For 10 crystals of space group Cm, the transverse speed of sound, minimum optical phonon frequency and longitudinal speed of sound were calculated with SevenNet-l3i5 using SevenNet. The results are collected in the following table. The mean atomic mass listed in the table is not a calculated result. It follows directly from the chemical formula.

| crystal | transverse speed of sound (km/s) | min. optical phonon at Γ (cm⁻¹) | longitudinal speed of sound (km/s) | mean atomic mass (u) |
|---|---|---|---|---|
| MgZnAl4O8 | 4.154 | 116.20 | 8.44 | 23.3 |
| Mg2TiSiO6 | 3.943 | 106.38 | 6.98 | 22.1 |
| Y4AlGaN6 | 2.817 | 85.22 | 5.88 | 44.7 |
| Si7Ge3 | 3.654 | 83.66 | 6.62 | 41.4 |
| Ga2Co3Sn2 | 2.192 | 79.46 | 4.67 | 79.1 |
| Al3GaIn2Sb3As3 | 2.095 | 50.51 | 4.07 | 80.9 |
| Si5Ge6Pb | 2.576 | 45.17 | 4.78 | 65.3 |
| Si7Ge3Pb2 | 2.027 | 35.17 | 4.15 | 69.1 |
| AlIn4Sb5 | 1.593 | 32.10 | 3.29 | 109.5 |
| MgZnCd3Te5 | 1.594 | 30.12 | 3.23 | 106.5 |

MgZnAl4O8 shows the highest minimum optical phonon frequency, 116.20 cm⁻¹, whereas MgZnCd3Te5 shows the lowest, 30.12 cm⁻¹. A higher minimum optical phonon frequency generally goes together with a higher transverse speed of sound in this table. The tendency does not hold for Y4AlGaN6 and Si7Ge3. Although the minimum optical phonon frequency of Y4AlGaN6 is higher (85.22 cm⁻¹, compared with 83.66 cm⁻¹), its transverse speed of sound of 2.817 km/s is lower than the 3.654 km/s of Si7Ge3.